**Minimum direct gap, energy above the bulk, electron affinity and ionisation energy for a set of sheets that contain indium**

The minimum direct gap, energy above the bulk, electron affinity and ionisation energy in this table were calculated for 9 sheets that contain indium with PBE+D3(BJ). The calculations were run in VASP 6.6.1.

```
crystal,form,minimum direct gap (eV),energy above the bulk (J/m²),electron affinity (eV),ionisation energy (eV)
InCuTe2,single layer,0.83,0.5,3.8,4.59
In2Te5,2 layers,1.05,0.4,4.1,4.94
In2Sb2Te3Se3,single layer,0.84,0.4,4.9,5.43
InTe,single layer,1.66,0.3,3.9,5.46
InSb2Se4Br,2 layers,1.16,0.5,4.4,5.53
InS,5 layers,1.37,0.6,4.2,5.57
In8Te2Se5S,single layer,1.51,0.3,4.3,5.81
GaIn3Se3S,single layer,1.76,0.3,4.4,6.02
LiInI2Br2,single layer,1.76,0.2,5.0,6.67
```

Taken as a whole, the table shows a tendency for the ionisation energy to be higher in crystals whose minimum direct gap is larger. Not every pair follows the pattern. For InTe and InS, the minimum direct gaps are 1.66 eV and 1.37 eV, so InTe has the larger minimum direct gap, yet the ionisation energies are 5.46 eV and 5.57 eV, and the ionisation energy of InTe is the lower one. For the 5 crystals in the table that contain tellurium, the mean minimum direct gap comes to 1.18 eV. The remaining crystals have a mean of 1.51 eV.